A table of crystals that contain iridium with their volume per atom and density

The table covers 15 crystals that contain iridium. Its columns give the volume per atom and density, computed with MACE-MPA-0 in MACE. One column is different: the mean atomic mass is taken from the formula, not from the calculations.

| crystal | structure | mean atomic mass (u) | volume per atom (Å³) | density (g/cm³) |
|---|---|---|---|---|
| IrRu | WC type | 146.6 | 14.1 | 17.3 |
| IrRu | P-3m1 | 146.6 | 14.1 | 17.2 |
| IrRu3 | P3m1 | 123.9 | 14.0 | 14.7 |
| Ti4CoIr7 | C2/m | 133.0 | 15.5 | 14.3 |
| Co3Ir | P3m1 | 92.3 | 12.1 | 12.6 |
| NbIrGe | Pnma | 119.3 | 15.7 | 12.6 |
| TiCo2Ir | P4/mmm | 89.5 | 12.7 | 11.7 |
| NbMnNiIr | Pmm2 | 99.7 | 14.3 | 11.6 |
| MnIrSi | Pnma | 91.7 | 14.0 | 10.9 |
| IrSbSe | P2_13 | 131.0 | 20.4 | 10.7 |
| Mn6NiIr | P-6m2 | 72.6 | 11.5 | 10.4 |
| PdIrSi2 | Pmn2_1 | 88.7 | 14.7 | 10.0 |
| BaIrPbO4 | I4mm | 85.8 | 15.4 | 9.3 |
| Co2IrRuSi8 | Cmmm | 53.0 | 14.1 | 6.2 |
| Al5Ir | C2/m | 54.5 | 15.1 | 6.0 |

The mean atomic mass says little about the volume per atom here. The two do not follow each other in any clear way.